**Notes on crystals that contain oxygen: density and bulk modulus**

The following 8 crystals that contain oxygen were calculated with vdW-DF. The program was SIESTA. The table shows their density and bulk modulus.

```
crystal                    density (g/cm³)  bulk modulus (GPa)
TaHgO3 (cubic perovskite)            10.66               193.6
TaZnO3 (cubic perovskite)             7.56               191.9
TaCdO3 (cubic perovskite)             8.53               187.6
PbTiO3 (cubic perovskite)             7.81               165.2
PbZrO3 (cubic perovskite)             7.61               146.5
ZnO (zinc blende)                     5.25               139.3
Li2TaNbO6 (R-3)                       5.71               136.9
ZnO (P4_2/mnm)                        5.04               123.2
```

At the top of the range lies TaHgO3, with a density of 10.66 g/cm³. At the bottom lies ZnO (P4_2/mnm), with 5.04 g/cm³. A trend is visible. Crystals with a higher bulk modulus mostly show a higher density.

Compare TaZnO3 and PbTiO3. The bulk modulus of TaZnO3 is higher, at 191.9 GPa against 165.2 GPa. Yet its density is lower: 7.56 g/cm³ against 7.81 g/cm³. In the series TaZnO3 7.56 g/cm³, TaCdO3 8.53 g/cm³, TaHgO3 10.66 g/cm³, one element is replaced by the next one down its group. With each step, the density increases.